Table of band gap, volume per atom and effective hole mass for crystals of space group P2

This table gives calculated values of the band gap, volume per atom and effective hole mass for 9 crystals of space group P2. All values come from PBEsol calculations run in VASP 6.6.1.

```
crystal       band gap (eV)  volume per atom (Å³)  hole mass (mₑ)
MgZn2CdSe2S2           1.51                  23.0           0.350
Mg5ZnSeS5              2.87                  22.5           0.582
Ga8As5P3               0.92                  21.6           0.129
Zn6AsP2Br3             0.41                  21.3           0.285
TiSiGeO6               4.25                  16.7           2.544
AuBiTe2O8              0.93                  15.2           2.474
AuSbTe2O8              0.66                  14.9           1.077
LaYNb2O8               3.36                  12.8           1.855
NaInW2O8               2.97                  12.2           2.505
```

The volume per atom ranges from 12.2 Å³ for NaInW2O8 to 23.0 Å³ for MgZn2CdSe2S2. As a tendency, a crystal with a larger volume per atom has a smaller effective hole mass. TiSiGeO6 and LaYNb2O8 go against this tendency. The volume per atom is 16.7 Å³ for TiSiGeO6 and 12.8 Å³ for LaYNb2O8, so it is larger for TiSiGeO6, but the effective hole mass of TiSiGeO6 is larger: 2.544 mₑ compared with 1.855 mₑ. The 5 crystals that contain oxygen have a mean volume per atom of 14.4 Å³, the others one of 22.1 Å³.

Whether all of these crystals can be made is not something these calculations can show. Some exist only as computed structures.